**Results for films with (100) faces that contain oxygen: ionisation energy and electron affinity**

For 9 films with (100) faces that contain oxygen we compute the ionisation energy and electron affinity with HSE06@PBE in GPAW 26.7.0. The table gives the values. We first relax all structures with r2SCAN and then run the calculations on them.

| crystal | crystal structure | film | ionisation energy (eV) | electron affinity (eV) |
|---|---|---|---|---|
| RbO(100) | Immm | 8.3 Å | 3.24 | 0.8 |
| Ca4Bi2O(100) | I4/mmm | 9.4 Å | 3.27 | 2.6 |
| NaNO2(100) | Imm2 | 7.1 Å | 6.85 | 2.4 |
| SrZrO3(100) | Pnma | 8.7 Å | 7.02 | 1.7 |
| ZnO(100) | P4_2/mnm | 11.0 Å | 7.13 | 4.4 |
| ZrO2(100) | Pca2_1 | 7.9 Å | 8.51 | 3.0 |
| HfSnO4(100) | Cmmm | 13.5 Å | 8.71 | 5.5 |
| HfGeO4(100) | Cmmm | 9.7 Å | 8.92 | 6.5 |
| GeO2(100) | Pbcn | 6.5 Å | 9.77 | 6.0 |

The ionisation energy spans from 3.24 eV for RbO(100) to 9.77 eV for GeO2(100). In most cases a higher ionisation energy comes with a larger electron affinity. A case that does not fit is the comparison of SrZrO3(100) (ionisation energy 7.02 eV, electron affinity 1.7 eV) with Ca4Bi2O(100) (ionisation energy 3.27 eV, electron affinity 2.6 eV), where the higher ionisation energy is accompanied by a smaller electron affinity. SrZrO3(100) and ZnO(100) have nearly the same ionisation energy (7.02 eV and 7.13 eV), but clearly different values of the electron affinity (1.7 eV and 4.4 eV).